# Computed distance to the site's neighbours and change in volume per atom for selected point defects in crystals that contain oxygen

Using SevenNet 0.13.0 with SevenNet-0+D3(BJ), the distance to the site's neighbours and change in volume per atom were calculated for each of 7 point defects in crystals that contain oxygen, and the table records the results.

<table>
<tr><th>crystal</th><th>crystal structure</th><th>defect</th><th>mean distance to neighbours (Å)</th><th>change in volume (%)</th></tr>
<tr><td>Na4SeSO8</td><td>F222</td><td>N-doped, cell of 28 atoms</td><td>1.731</td><td>1.36</td></tr>
<tr><td>HfSiO4</td><td>F-43m</td><td>Ge-doped, cell of 24 atoms</td><td>1.738</td><td>2.40</td></tr>
<tr><td>CaSeO4</td><td>I4_1/a</td><td>N-doped, cell of 24 atoms</td><td>1.750</td><td>0.79</td></tr>
<tr><td>SiO2</td><td>rutile</td><td>12.5% Se</td><td>1.958</td><td>5.95</td></tr>
<tr><td>InCuO2</td><td>R-3m</td><td>Cl-doped, cell of 28 atoms</td><td>2.044</td><td>3.00</td></tr>
<tr><td>Al2GaInO6</td><td>R3</td><td>W-doped, cell of 40 atoms</td><td>2.149</td><td>-0.07</td></tr>
<tr><td>PbO2</td><td>Pbcn</td><td>F-doped, cell of 24 atoms</td><td>2.348</td><td>1.51</td></tr>
</table>

The largest distance to the site's neighbours in the table belonged to F-doped PbO2, at 2.348 Å, while N-doped Na4SeSO8 had the smallest distance to the site's neighbours, at 1.731 Å. We found no clear connection between distance to the site's neighbours and change in volume per atom among these crystals.